Table entries give the elastic constant C12, Poisson's ratio and density for 9 crystals that contain hafnium. These values come from SevenNet-l3i5 calculations carried out in SevenNet.

| crystal | C12 (GPa) | Poisson's ratio | density (g/cm³) |
|---|---|---|---|
| HfB2 (P6/mmm) | 175 | 0.245 | 11.1 |
| HfVCN (P3m1) | 214 | 0.324 | 10.0 |
| HfTiCO (R3m) | 139 | 0.307 | 9.2 |
| SrHf2PbO6 (Fm-3m) | 83 | 0.270 | 8.7 |
| Ba2HfGeO6 (P4/mmm) | 88 | 0.229 | 7.5 |
| HfNbO4 (I4_1md) | 53 | 0.353 | 7.4 |
| CaHfO2F2 (R3m) | 105 | 0.298 | 6.4 |
| ZrHf2SnS8 (R3m) | 55 | 0.335 | 5.4 |
| HfTiBr6 (Fm-3m) | 12 | 0.291 | 4.0 |

The density ranges from 4.0 g/cm³ for HfTiBr6 to 11.1 g/cm³ for HfB2. The density and the elastic constant C12 tend to increase together. The tendency does not hold for SrHf2PbO6 and CaHfO2F2: SrHf2PbO6 has the higher density, 8.7 g/cm³ against 6.4 g/cm³, but a lower elastic constant C12, 83 GPa against 105 GPa.